### Formation energy and density of states near the Fermi level of crystals of space group Cmmm

For 9 crystals of space group Cmmm we calculated the formation energy and density of states near the Fermi level with PBEsol, using SIESTA 5.4.2, and collected the results in the table below.

| crystal | formation energy (eV/atom) | DOS within 0.2 eV of the Fermi level (states/eV per atom) |
|---|---|---|
| MnPt5 | -0.227 | 1.05 |
| ZrRu3N4 | -0.316 | 0.92 |
| TiMnGa2 | -0.309 | 0.64 |
| RuSO | -0.694 | 0.62 |
| ZrPb2O | -0.503 | 0.62 |
| TiWO4 | -2.666 | 0.58 |
| ZrTi2TaSi4 | -0.543 | 0.57 |
| TiNbO4 | -2.968 | 0.56 |
| HfTiN | -1.561 | 0.46 |

The highest formation energy here is that of MnPt5, -0.227 eV/atom, and the lowest is that of TiNbO4, -2.968 eV/atom. Across the table, a higher density of states near the Fermi level tends to go with a higher formation energy.

ZrRu3N4 and TiMnGa2 go against this tendency. ZrRu3N4 has the higher density of states near the Fermi level of the two (0.92 states/eV per atom against 0.64 states/eV per atom), yet its formation energy (-0.316 eV/atom) is lower than that of TiMnGa2 (-0.309 eV/atom). The density of states near the Fermi level is almost the same for TiWO4 (0.58 states/eV per atom) and ZrTi2TaSi4 (0.57 states/eV per atom), yet the formation energy differs clearly, -2.666 eV/atom against -0.543 eV/atom.